The gap between filled and empty levels and maximum atomic spin moment of 7 arsenic-doped crystals were obtained from HSE06 calculations performed with VASP and are collected in the table. The geometries used were obtained from a preceding relaxation with PBE.

| crystal | crystal structure | defect | gap between filled and empty levels (eV) | max. spin moment of an atom (μB) |
|---|---|---|---|---|
| Cd3Te2Se | Imm2 | As-doped, cell of 30 atoms | 0.1 | 0.164 |
| GeS | – | As-doped, sheet, cell of 32 atoms | 0.1 | 0.135 |
| MgSe | rock salt | As-doped, cell of 54 atoms | 0.5 | 0.283 |
| Ga2SeS | – | As-doped, sheet, cell of 32 atoms | 0.9 | 0.271 |
| Al2TeSe | – | As-doped, sheet, cell of 36 atoms | 0.9 | 0.289 |
| Li3SbTe4 | P-43m | As-doped, cell of 32 atoms | 1.0 | 0.353 |
| SiO2 | P1 | As-doped, cell of 24 atoms | 2.6 | 0.419 |

Crystals with a larger maximum atomic spin moment tend to have a larger gap between filled and empty levels as well. As-doped MgSe goes against this: its maximum atomic spin moment is larger than that of As-doped Ga2SeS (0.283 μB against 0.271 μB), yet its gap between filled and empty levels is smaller (0.5 eV against 0.9 eV).